For 12 crystals of space group Immm, the minimum direct gap, density and formation energy were calculated with PBEsol in VASP and collected in the table below.

| crystal | minimum direct gap (eV) | density (g/cm³) | formation energy (eV/atom) |
|---|---|---|---|
| CsO | 1.78 | 4.870 | -1.13 |
| Hf2SiSnO8 | 2.05 | 7.844 | -2.87 |
| Li9BiSb2 | 0.70 | 4.072 | -0.62 |
| Hf2SnO6 | 1.99 | 9.851 | -2.91 |
| SiGe3O8 | 2.26 | 5.736 | -2.03 |
| SrS2 | 1.49 | 3.276 | -1.40 |
| MgCd2S3 | 0.64 | 5.017 | -0.84 |
| CaZnCd2F8 | 3.70 | 4.603 | -2.61 |
| Zr2HfO6 | 3.58 | 7.848 | -3.55 |
| NaLiCu2Se2 | 0.82 | 3.480 | -0.48 |
| Ti2GeSnO8 | 1.52 | 5.417 | -2.44 |
| HfGe3O8 | 1.61 | 7.094 | -2.18 |

A higher formation energy mostly went together with a lower density. Not every crystal followed this tendency. SiGe3O8, with a formation energy of -2.03 eV/atom, had a higher formation energy than CaZnCd2F8 (-2.61 eV/atom), yet its density of 5.736 g/cm³ was higher than the 4.603 g/cm³ of CaZnCd2F8. Another exception was found for Li9BiSb2 and SrS2. Although Li9BiSb2 had the higher formation energy, at -0.62 eV/atom compared with -1.40 eV/atom for SrS2, its density (4.072 g/cm³) was higher than that of SrS2 (3.276 g/cm³). Hf2SnO6 showed the highest density in the table (9.851 g/cm³), while the lowest density, 3.276 g/cm³, was found for SrS2.